# Table of density of states near the Fermi level and Fermi velocity: crystals with the wurtzite structure

We calculated the density of states near the Fermi level and Fermi velocity of 6 crystals with the wurtzite structure with PBEsol, using SIESTA. The results are collected in the table. Unlike the other columns, the mean atomic mass is taken from the formula, not from the calculations.

```
crystal  DOS within 0.2 eV of the Fermi level (states/eV per atom)  mean Fermi velocity (×10⁵ m/s)  mean atomic mass (u)
InSi                                                           0.5                           7.991                  71.5
PtTe                                                           0.8                           5.646                 161.3
WN                                                             0.7                           4.060                  98.9
PdO                                                            0.6                           3.039                  61.2
CuO                                                            1.1                           2.333                  39.8
NbN                                                            0.3                           3.251                  53.5
```

Crystals with a higher Fermi velocity mostly have a higher mean atomic mass as well. The tendency does not hold for InSi and PtTe. With 7.991 ×10⁵ m/s against 5.646 ×10⁵ m/s, InSi has the higher Fermi velocity, but with 71.5 u against 161.3 u, its mean atomic mass is lower. Of the crystals in the table, InSi has the highest Fermi velocity (7.991 ×10⁵ m/s) and CuO the lowest (2.333 ×10⁵ m/s).